Calculated lattice parameter b and band gap of crystals of space group P1

The 9 crystals of space group P1 in the following table are characterised by their lattice parameter b and band gap, each value being the result of a calculation with vdW-DF-C09 in SIESTA 5.4.2.

| crystal | b (Å) | band gap (eV) |
|---|---|---|
| ZrHf2SnO8 | 5.146 | 3.14 |
| SrCa3Zn2W2O12 | 5.592 | 3.11 |
| Sr3CaZn2W2O12 | 5.586 | 3.06 |
| Li2ZnGeTe2Se2 | 6.134 | 1.24 |
| GeSnS2 | 5.720 | 0.67 |
| ZnAg2GeTe2Se2 | 6.006 | 0.41 |
| Si4Ge4Sn3Pb | 7.314 | 0.00 |
| Si4Ge4SnPb3 | 7.483 | 0.00 |
| ZnCu2GeTe2Se2 | 5.848 | 0.00 |

Comparing the lattice parameter b with the band gap, one finds that a larger lattice parameter b goes with a smaller band gap in most of the table. The tendency does not hold everywhere. Compared with ZnCu2GeTe2Se2, Li2ZnGeTe2Se2 has the larger lattice parameter b (6.134 Å against 5.848 Å) but a band gap that is larger, 1.24 eV against 0.00 eV. The 6 crystals that contain germanium have a mean band gap of 0.39 eV, whereas the others average 3.10 eV.

These results do not establish that each crystal can be made, since calculations of this kind cannot show that. Some of the crystals exist only on paper.